# Electron affinity, ionisation energy, surface energy and band gap for a set of films that contain arsenic

Below are the electron affinity, ionisation energy, surface energy and band gap of 11 films that contain arsenic, all calculated in Quantum ESPRESSO at the PBEsol level.

```
crystal,crystal structure,film,electron affinity (eV),ionisation energy (eV),surface energy (J/m²),band gap (eV)
AlIn4As5(11-20),R3m,4.2 Å,3.7,5.2,0.480,1.572
Ga4InAs2P3(010),Cm,7.9 Å,4.1,5.1,0.712,1.051
AlIn2SbAs2(010),Imm2,4.3 Å,3.8,4.8,0.492,0.976
AlGa4As4P(100),I-4m2,8.0 Å,4.1,5.1,0.741,0.956
GaInAsP(010),Pm,18.3 Å,4.1,5.0,0.632,0.899
In3As2N(100),Imm2,6.0 Å,4.4,5.0,0.646,0.639
GaTlAsP(11-20),P3m1,6.1 Å,4.7,5.2,0.416,0.438
Cd2AsBr(11-20),P3m1,8.3 Å,4.5,4.9,0.315,0.364
In3Sb2As(11-20),P3m1,6.8 Å,4.5,4.7,0.474,0.225
AlInSbAs(11-20),R3m,6.5 Å,4.8,5.0,0.617,0.198
PdAs2O6(11-20),P-31m,9.8 Å,6.4,6.6,0.941,0.192
```

Of all entries, PdAs2O6(11-20) has the largest electron affinity, at 6.4 eV, while AlIn4As5(11-20) has the smallest, at 3.7 eV. Where the electron affinity is larger, the band gap tends to be smaller. The trend fails for GaTlAsP(11-20) against In3Sb2As(11-20). With the larger electron affinity (4.7 eV against 4.5 eV), GaTlAsP(11-20) has the larger band gap (0.438 eV against 0.225 eV).